Results for the density and mean nearest-neighbour distance of crystals of space group P3m1

Using SIESTA 5.4.2 and optB88-vdW, we determined the density and mean nearest-neighbour distance of 16 crystals of space group P3m1. The table summarizes these results. The mean atomic mass was not a result of the calculations but followed from the chemical formula.

```
crystal      mean atomic mass (u)  density (g/cm³)  mean nearest-neighbour distance (Å)
Ti2Ta3Nb3C4                  80.4            9.653                                 2.19
Ta2SeO3                      81.5            9.267                                 2.19
PtTeSe                      133.9            9.259                                 2.66
Pt3Te2Se4                   128.5            9.124                                 2.63
ReWTe2S2                    114.9            8.678                                 2.54
Hf2Te2SeS                   120.5            7.359                                 2.71
TiPbCO                       70.8            6.979                                 2.07
Hf2TeS3                      96.8            6.515                                 2.61
SnPb3I8                     146.3            5.706                                 3.27
In3Sb2N                     100.3            5.645                                 2.55
In3As2N                      84.7            5.595                                 2.45
GaIn2As3                     87.4            5.170                                 2.60
In3P2N                       70.1            5.010                                 2.40
In2Ag2HgS5                   80.6            4.916                                 2.52
MgCdTe2                      98.0            4.606                                 2.83
Si3C                         24.1            2.605                                 2.05
```

The extremes of the mean nearest-neighbour distance were 3.27 Å for SnPb3I8 and 2.05 Å for Si3C. A larger mean nearest-neighbour distance was, as a rule, accompanied by a higher mean atomic mass.

Against this tendency, the mean nearest-neighbour distance of Hf2TeS3 (2.61 Å) exceeded that of ReWTe2S2 (2.54 Å), while the mean atomic mass of Hf2TeS3, at 96.8 u, was lower than that of ReWTe2S2, at 114.9 u. MgCdTe2 and Pt3Te2Se4 formed a further exception: the mean nearest-neighbour distance of MgCdTe2 was larger (2.83 Å against 2.63 Å), whereas its mean atomic mass was lower (98.0 u against 128.5 u). Replacing one element by the next heavier member of its group increased the mean nearest-neighbour distance at each step: In3P2N 2.40 Å, In3As2N 2.45 Å, In3Sb2N 2.55 Å.